The table below lists the volume per atom, maximum zone-centre phonon frequency without LO shift and Debye temperature of 14 crystals of space group Pm, calculated with PET-OMAD-S in UPET.

```
crystal	volume per atom (Å³)	max. phonon at Γ, no LO shift (cm⁻¹)	elastic Debye temperature (K)
Ge5Pb3	28.241	250.5	151
TaNbTe5	34.509	227.7	184
NaLaAl2As2	23.854	296.8	243
Pt8Si5Ge3	15.354	389.7	287
Ga3In2Sb3N8	14.848	758.6	293
ZrNbPd2Si4	15.347	423.4	340
TaNbW2S8	17.776	458.8	385
Al2Ga2P3N	17.773	569.4	473
ZrTiMo2Si4	14.723	445.8	536
Ta2NbCN2	11.494	737.9	537
ZnAl2SnN4	11.915	721.3	588
ZrTi2NbSi8	14.688	450.8	596
Sc2Al3Ga3N8	11.708	771.8	613
Ti3VSi4	14.059	469.5	641
```

By and large, volume per atom decreases as Debye temperature increases across these crystals. Against the tendency, Al2Ga2P3N shows a higher Debye temperature than Ga3In2Sb3N8 (473 K vs. 293 K), while its volume per atom is larger (17.773 Å³ vs. 14.848 Å³). Likewise, Ti3VSi4 shows a higher Debye temperature than Ta2NbCN2 (641 K vs. 537 K), while its volume per atom is larger (14.059 Å³ vs. 11.494 Å³). The 3 crystals that contain titanium have a mean Debye temperature of 591 K. The others average 372 K.